# Results for crystals of space group P-1 that contain fluorine: lattice parameter a, bulk modulus, lattice parameter b and longitudinal speed of sound

For 7 crystals of space group P-1 that contain fluorine, the lattice parameter a, bulk modulus, lattice parameter b and longitudinal speed of sound were calculated with PET-MAD-S 1.6, using UPET, and are collected in the table below.

| crystal | a (Å) | bulk modulus (GPa) | b (Å) | longitudinal speed of sound (km/s) |
|---|---|---|---|---|
| HfNF | 5.562 | 114.5 | 5.5697 | 4.5 |
| AlCuPt2F12 | 4.905 | 37.9 | 5.3367 | 3.4 |
| AlAgPt2F12 | 4.858 | 29.5 | 5.2797 | 3.0 |
| AlAuPt2F12 | 4.825 | 33.8 | 5.2670 | 2.8 |
| AgGeF6 | 4.955 | 28.1 | 5.0555 | 3.3 |
| KTlAs2F12 | 4.897 | 20.4 | 4.9075 | 2.8 |
| RbKAs2F12 | 4.898 | 20.2 | 4.9009 | 3.1 |

On the whole, the longitudinal speed of sound and the lattice parameter a rise together: where the longitudinal speed of sound is higher, the lattice parameter a is mostly larger too. An exception can be seen in AlCuPt2F12 and AgGeF6. With a longitudinal speed of sound of 3.4 km/s against 3.3 km/s, AlCuPt2F12 has the higher longitudinal speed of sound, and still its lattice parameter a is smaller: 4.905 Å against 4.955 Å for AgGeF6. The longitudinal speed of sound drops steadily down the group, as the series AlCuPt2F12 3.4 km/s, AlAgPt2F12 3.0 km/s, AlAuPt2F12 2.8 km/s shows.

Whether every crystal here can be made is not something these calculations answer, and some exist only on paper.